# Comparing degree of spin polarisation near the Fermi level and net spin moment per atom in crystals that contain aluminium

We calculated the degree of spin polarisation near the Fermi level and net spin moment per atom of 9 crystals that contain aluminium with optB88-vdW, using VASP 6.6.1. The results are shown in the table below. Before these calculations, the crystal structures had been relaxed with PBEsol. The mean atomic mass is not a result of the calculations. It follows directly from the chemical formula.

| crystal | mean atomic mass (u) | degree of spin polarisation (%) | net moment per atom (μB) |
|---|---|---|---|
| AlCo4Ge3 (R3) | 60 | 51.30 | 0.129 |
| AlCo2Cu2 (Imm2) | 54 | 37.68 | 0.490 |
| MnAlGe (P4/nmm) | 52 | 53.72 | 0.576 |
| Mn4AlGaC2 (P-6m2) | 43 | 22.02 | 0.785 |
| MnAl2Co (P4/mmm) | 42 | 61.91 | 0.358 |
| Mn3AlN (Pm-3m) | 41 | 25.31 | 0.528 |
| AlRuN2 (P-4m2) | 39 | 55.56 | 0.119 |
| VAlN2 (P-4m2) | 26 | 50.73 | 0.454 |
| Li2AlNiO4 (C2/m) | 20 | 99.95 | 0.125 |

Among these crystals, the net spin moment per atom is largest for Mn4AlGaC2, where it reaches 0.785 μB. It is smallest for AlRuN2, at 0.119 μB. As a rule, crystals with a higher degree of spin polarisation near the Fermi level have a smaller net spin moment per atom, though the rule does not hold in every case. We can see an exception when we compare MnAlGe with AlCo2Cu2. MnAlGe has the higher degree of spin polarisation near the Fermi level (53.72 % against 37.68 %), and yet its net spin moment per atom of 0.576 μB is larger than the 0.490 μB of AlCo2Cu2.